Computed density and volume per atom for crystals of space group P4_2/nmc

Calculated values of the density and volume per atom are reported here for 9 crystals of space group P4_2/nmc. All calculations used PET-MAD-S 1.6 as implemented in UPET.

| crystal | density (g/cm³) | volume per atom (Å³) |
|---|---|---|
| TiS2 | 3.3 | 18.8 |
| ZrS2 | 4.1 | 21.1 |
| TiO2 | 4.5 | 9.9 |
| TiSe2 | 5.2 | 21.9 |
| ZrSe2 | 5.6 | 24.5 |
| Sn2OF2 | 5.6 | 17.2 |
| ZrO2 | 6.0 | 11.3 |
| HfS2 | 6.5 | 20.6 |
| HfO2 | 10.5 | 11.1 |

Among the crystals listed, ZrSe2 has the largest volume per atom (24.5 Å³) and TiO2 the smallest (9.9 Å³). For these crystals, volume per atom and density vary largely independently of one another. The density of a crystal is obtained by dividing its mean atomic mass by its volume per atom. If mass is given in u and volume in Å³, multiplication by 1.6605 converts the result to g/cm³.